**Table of band gaps for crystals that contain barium**

We calculated the band gaps of 7 crystals that contain barium with LDA, using Quantum ESPRESSO, and collected the results in this table. Before these calculations, all structures had been relaxed with PBEsol. The mean atomic mass is taken from the formula rather than from the calculations.

```
crystal      structure  band gap (eV)  mean atomic mass (u)
BaZrO3          I4/mcm            3.2                    55
BaSb2O6          P-31m            2.9                    53
Ba3Nb2PbO9       P-3m1            2.1                    63
BaTiO3            P4mm            1.8                    47
Ba2ScTaO6       P4/mmm            1.0                    60
Ba3Sr3Zn2N6        P-6            0.0                    64
Ba2TaOsO6       P4/mmm            0.0                    74
```

Compare Ba3Nb2PbO9 and Ba3Sr3Zn2N6: almost the same mean atomic mass, at 63 u and 64 u, but a band gap of 2.1 eV against 0.0 eV. Crystals with a higher mean atomic mass tend to have a smaller band gap. BaZrO3 and BaTiO3 go against the trend. With 55 u against 47 u, BaZrO3 has the higher mean atomic mass, yet its band gap of 3.2 eV is larger than the 1.8 eV of BaTiO3.